Results for crystals of the Cu3Au type: volume per atom and shortest interatomic distance

This table covers 10 crystals of the Cu3Au type. Their volume per atom and shortest interatomic distance come from PBEsol calculations run in the unnamed plane-wave code. No calculation enters the mean atomic mass, which the formula alone fixes.

| crystal | mean atomic mass (u) | volume per atom (Å³) | shortest distance (Å) |
|---|---|---|---|
| MnNi3 | 58 | 10.8 | 2.478 |
| Ni3Ge | 62 | 10.9 | 2.493 |
| Fe3Pt | 91 | 12.4 | 2.594 |
| TiRh3 | 89 | 13.7 | 2.688 |
| MnPt3 | 160 | 14.5 | 2.739 |
| AlPt3 | 153 | 14.5 | 2.740 |
| TiPt3 | 158 | 14.8 | 2.757 |
| SnPt3 | 176 | 16.1 | 2.833 |
| La3Tl | 155 | 30.8 | 3.517 |
| Ca3Pb | 82 | 31.1 | 3.530 |

The shortest interatomic distance ranges from 2.478 Å for MnNi3 to 3.530 Å for Ca3Pb. Where the shortest interatomic distance is larger, the volume per atom is usually larger too.